## Computed values for crystals of space group Imm2: shear modulus, formation energy and Debye temperature

The table lists the shear modulus, formation energy and Debye temperature of 15 crystals of space group Imm2. All values were calculated with PET-OMat-S in UPET 0.3.1.

```
crystal     shear modulus (GPa)  formation energy (eV/atom)  elastic Debye temperature (K)
TiTaN2                    201.9                      −1.388                         669.50
CoCuAg                     37.7                       0.337                         281.76
VNiCu                      75.7                      −0.070                         446.81
Hf2TiCN2                  157.0                      −1.544                         558.53
GeSn3C2                    46.8                       0.648                         333.41
GaIn4As5                   26.9                      −0.245                         245.19
Si3Ge7                     48.4                       0.013                         387.95
NbWMo2                     98.5                      −0.072                         378.31
NiPdPtSi6                  13.8                      −0.317                         201.56
Zr3HfTiN5                 133.8                      −1.786                         592.38
AlGa2Sb2As                 31.4                      −0.214                         277.67
BeCd2Se2S                  22.7                      −0.652                         248.35
NaLi5S3                    18.1                      −1.280                         425.21
ZrNb2CN2                  138.0                      −1.085                         625.97
TaCrP2                     75.4                      −0.577                         406.83
```

The Debye temperature and the shear modulus tend to rise together. A higher Debye temperature is mostly found with a higher shear modulus. NaLi5S3 is an exception. Its Debye temperature is higher than that of CoCuAg (425.21 K against 281.76 K). Yet its shear modulus, 18.1 GPa, is lower than that of CoCuAg, 37.7 GPa. The same kind of deviation is also seen when TaCrP2 is compared with NbWMo2. A higher Debye temperature is computed for TaCrP2 (406.83 K against 378.31 K). Even so, a lower shear modulus is computed for TaCrP2 (75.4 GPa) than for NbWMo2 (98.5 GPa). The shear modulus ranges from 13.8 GPa for NiPdPtSi6 to 201.9 GPa for TiTaN2. Averaged over the 4 crystals that contain nitrogen, the shear modulus is 157.7 GPa. Averaged over the others, it is 45.0 GPa.